### Numerical results for films that contain selenium: ionisation energy and band gap

The table lists the calculated ionisation energy and band gap of 16 films that contain selenium. All values were obtained with PBEsol in SIESTA. The structures used here come from a prior relaxation with PBE.

\begin{tabular}{lrrrr}
\hline
crystal & crystal structure & film & ionisation energy (eV) & band gap (eV) \\
\hline
La4Se3N2(100) & Pnnm & 14.4 Å & 3.077 & 0.7 \\
SnPb4Se3S2(11-20) & R-3m & 4.3 Å & 4.591 & 1.4 \\
Ag2Se(001) & P2\_12\_12\_1 & 3.8 Å & 4.673 & 0.7 \\
Pb3Se2S(11-20) & P-3m1 & 4.3 Å & 4.752 & 1.6 \\
GeSn2Te2Se(11-20) & P3m1 & 4.3 Å & 4.783 & 1.0 \\
Ge2SnTe2Se(11-20) & P3m1 & 8.5 Å & 4.821 & 0.7 \\
CoSe2(001) & Pa-3 & 5.8 Å & 4.943 & 0.2 \\
MgZn4Te4Se(100) & Imm2 & 4.4 Å & 5.486 & 2.2 \\
Ge4Se5S3(100) & C2 & 10.2 Å & 5.576 & 1.3 \\
Zn4CdSe5(100) & I-4m2 & 8.2 Å & 5.795 & 1.8 \\
PbSeO3(001) & P2\_1/m & 12.8 Å & 5.824 & 3.2 \\
Mg2SeS(11-20) & P3m1 & 6.2 Å & 5.838 & 2.9 \\
ZnCdSeS(11-20) & P3m1 & 8.2 Å & 5.978 & 2.0 \\
Zn4CdSeS4(11-20) & R3m & 7.9 Å & 5.991 & 2.2 \\
Zn2Cd3Se3S2(010) & Cm & 4.2 Å & 6.025 & 2.4 \\
Mg4TeSe3(11-20) & R3m & 4.3 Å & 6.071 & 3.1 \\
\hline
\end{tabular}

Of all entries, PbSeO3(001) has the largest band gap (3.2 eV) and CoSe2(001) the smallest band gap (0.2 eV). In most cases, a larger band gap goes with a higher ionisation energy. Compared with CoSe2(001), SnPb4Se3S2(11-20) has a larger band gap (1.4 eV against 0.2 eV) but an ionisation energy that is lower (4.591 eV against 4.943 eV). This pair runs against the tendency. The 3 crystals that contain magnesium have a mean band gap of 2.7 eV, the others a mean of 1.5 eV.